This table holds calculated maximum gap near the Fermi level and maximum atomic spin moment for 6 point defects in crystals that contain hafnium. The method is LDA, and the program is SIESTA. Structure relaxation was done separately, with PBE.

| crystal | crystal structure | defect | max. gap near the Fermi level (eV) | max. spin moment of an atom (μB) |
|---|---|---|---|---|
| Ba2HfTiO6 | Amm2 | 16.7% N | 1.6 | 0.762 |
| ZrHfO4 | P-4m2 | Zr vacancy, cell of 23 atoms | 3.3 | 0.659 |
| HfSiO4 | F-43m | In-doped, cell of 24 atoms | 4.5 | 0.100 |
| HfO2 | P2_1/c | Bi-doped, cell of 24 atoms | 3.2 | 0.163 |
| Zr3HfO8 | P-42m | Zr vacancy (site 1 of 2), cell of 23 atoms | 3.1 | 0.664 |
| ZrHfSi2O8 | I-4m2 | B-doped, cell of 48 atoms | 4.2 | 0.192 |

Crystals with a larger maximum gap near the Fermi level mostly have a smaller maximum atomic spin moment. Bi-doped HfO2 and the Zr vacancy in ZrHfO4 are one counterexample. The maximum gap near the Fermi level of the Zr vacancy in ZrHfO4 (3.3 eV) is larger than that of Bi-doped HfO2 (3.2 eV), but the maximum atomic spin moment of the Zr vacancy in ZrHfO4 (0.659 μB) is larger than that of Bi-doped HfO2 (0.163 μB).